## Values of band gap and ionisation energy for films with (11-20) faces that contain selenium

In the following table, 12 films with (11-20) faces that contain selenium are compared by their band gap and ionisation energy, as calculated with HSE03 in VASP 6.6.1. The crystal structures were relaxed beforehand with PBE.

\begin{tabular}{lrrrr}
\hline
crystal & crystal structure & film & band gap (eV) & ionisation energy (eV) \\
\hline
Hg2SeS(11-20) & P3m1 & 8.7 Å & 1.44 & 6.06 \\
SnPbSe2(11-20) & R-3m & 4.3 Å & 1.66 & 5.00 \\
ZnCdTeSe(11-20) & P3m1 & 8.7 Å & 2.12 & 5.88 \\
TlBiSe2(11-20) & R-3m & 10.8 Å & 0.36 & 4.63 \\
Sn2TeSe(11-20) & R-3m & 8.8 Å & 0.98 & 4.81 \\
HgCdSe2(11-20) & – & 9 Å, Se at the surface & 1.65 & 6.11 \\
Be3Se2O(11-20) & – & 11 Å, O at the surface & 3.94 & 5.66 \\
Pb2SeS(11-20) & R-3m & 4.3 Å & 2.13 & 5.21 \\
SnPbSeS(11-20) & R3m & 6.4 Å & 0.69 & 4.57 \\
CdHgSeS(11-20) & – & 9 Å, S at the surface & 1.74 & 6.18 \\
BeSe(11-20) & wurtzite & 3.7 Å & 4.56 & 7.02 \\
Be3Se2S(11-20) & – & 11 Å, S at the surface & 3.83 & 6.52 \\
\hline
\end{tabular}

The largest band gap belongs to BeSe(11-20) (4.56 eV), the smallest to TlBiSe2(11-20) (0.36 eV). As a rule, though with some exceptions, the ionisation energy is higher for crystals whose band gap is larger. Against this tendency, the ionisation energy of Be3Se2O(11-20) is lower than that of CdHgSeS(11-20), 5.66 eV as opposed to 6.18 eV, even though Be3Se2O(11-20) has the larger band gap of the two (3.94 eV as opposed to 1.74 eV). In the case of Pb2SeS(11-20) and HgCdSe2(11-20), too, the expected relation does not hold. The band gap of Pb2SeS(11-20) is larger (2.13 eV versus 1.65 eV for HgCdSe2(11-20)), but the ionisation energy of Pb2SeS(11-20) is lower (5.21 eV versus 6.11 eV). Separating the 3 crystals that contain beryllium from the rest gives mean band gap values of 4.11 eV and 1.42 eV respectively. SnPbSe2(11-20) and HgCdSe2(11-20) have nearly the same band gap (1.66 eV and 1.65 eV), but their ionisation energy differs clearly: 5.00 eV against 6.11 eV.